Listed here are 13 crystals that contain cadmium with their densities. These are calculated values, obtained with PW91 in SIESTA 5.4.2, not measurements. The mean atomic mass is not a result of the calculations. It follows directly from the chemical formula.

\begin{tabular}{lrrr}
\hline
crystal & structure & mean atomic mass (u) & density (g/cm³) \\
\hline
Mg3CdO4 & Cm & 31.17 & 3.84 \\
CsKY2Cd2N4 & I-42m & 63.07 & 4.35 \\
ZnCd2S3 & I-4m2 & 64.40 & 4.43 \\
MgCd3Se2S2 & Cm & 72.95 & 4.45 \\
CdS & P6\_3mc & 72.23 & 4.56 \\
MgCdTe2 & R3m & 97.98 & 4.57 \\
Y2Al3Cd3 & P-6m2 & 74.50 & 5.00 \\
Cd2TeS & P-4m2 & 96.12 & 5.27 \\
Cd6Se5S & C2/m & 91.78 & 6.58 \\
HgCdSe2 & P3m1 & 117.74 & 6.62 \\
CdHg4S5 & R3m & 107.51 & 6.85 \\
CdO & rock salt & 64.20 & 7.85 \\
Sr2Cd5Pd5 & P-6m2 & 105.78 & 8.12 \\
\hline
\end{tabular}

- The mean atomic mass and the density tend to go together here. Where the mean atomic mass is higher, the density is mostly higher as well.
- Compare MgCdTe2 with CdO: the mean atomic mass of MgCdTe2 is higher (97.98 u against 64.20 u), while its density is lower (4.57 g/cm³ against 7.85 g/cm³). This runs against the tendency.
- For MgCdTe2, the heavier atoms would by themselves give a higher density than for CdO. Its atoms, however, take up more room (35.578 Å³ per atom against 13.576 Å³), and this is what makes MgCdTe2 the less dense of the two.
- CsKY2Cd2N4 and CdO have nearly the same mean atomic mass (63.07 u and 64.20 u), but clearly different densities: 4.35 g/cm³ and 7.85 g/cm³.

Volumes from PW91 are usually a little larger than measured ones, which makes the densities slightly too low.